This page collects the outward shift of the neighbours and maximum shift of a host atom of 12 point defects in crystals that contain sodium, as calculated with PBE in VASP 6.6.1.

| crystal | crystal structure | defect | mean outward shift of neighbours (Å) | max. shift of a host atom (Å) |
|---|---|---|---|---|
| Na2S | antifluorite | S vacancy, cell of 47 atoms | 0.038 | 0.04 |
| Na5CoSO2 | P4/mmm | O vacancy, cell of 35 atoms | -0.108 | 0.11 |
| K2NaCl3 | P-3m1 | Na vacancy, −1.2% biaxial strain in the (0001) plane, cell of 23 atoms | 0.150 | 0.16 |
| NaInSO | Pmm2 | O vacancy, cell of 31 atoms | 0.082 | 0.32 |
| NaS2 | I-42d | Na vacancy (4-fold site), cell of 23 atoms | 0.073 | 0.32 |
| Na2Re2AsP | P4mm | Re-on-Na antisite (next to 4 As, 4 Na, 1 P and 4 Re), +3% biaxial strain in the (001) plane, cell of 24 atoms | -0.045 | 0.45 |
| Na2NbSbO6 | R3 | O vacancy (3-fold site), cell of 39 atoms | 0.115 | 0.53 |
| NaLiTa2O6 | R3 | Ta vacancy (site 1 of 2), cell of 39 atoms | 0.218 | 0.59 |
| KNaSb2O6 | R3 | Sb vacancy (site 1 of 2), cell of 29 atoms | 0.232 | 0.67 |
| Na2Li4CdCl8 | I4/mmm | Cl-on-Li antisite, cell of 30 atoms | 0.231 | 0.74 |
| Ba3Na2SrLi2H12 | P-4m2 | Ba-on-Na antisite, cell of 40 atoms | 0.104 | 1.07 |
| Na3ZrF8 | Cmcm | Na vacancy (site 2 of 2), cell of 23 atoms | 0.494 | 1.89 |

The maximum shift of a host atom ranges from 0.04 Å for the S vacancy in Na2S up to 1.89 Å for the Na vacancy in Na3ZrF8. On the whole, crystals with a larger maximum shift of a host atom also have a larger outward shift of the neighbours, though the trend is not strict.

This does not hold for the Re-on-Na antisite in Na2Re2AsP and the Na vacancy in K2NaCl3. The maximum shift of a host atom of the Re-on-Na antisite in Na2Re2AsP is larger (0.45 Å against 0.16 Å), but its outward shift of the neighbours of -0.045 Å is smaller than the 0.150 Å of the Na vacancy in K2NaCl3. Taking only the 4 crystals that contain sulfur, the mean maximum shift of a host atom is 0.20 Å. For the others it is 0.76 Å.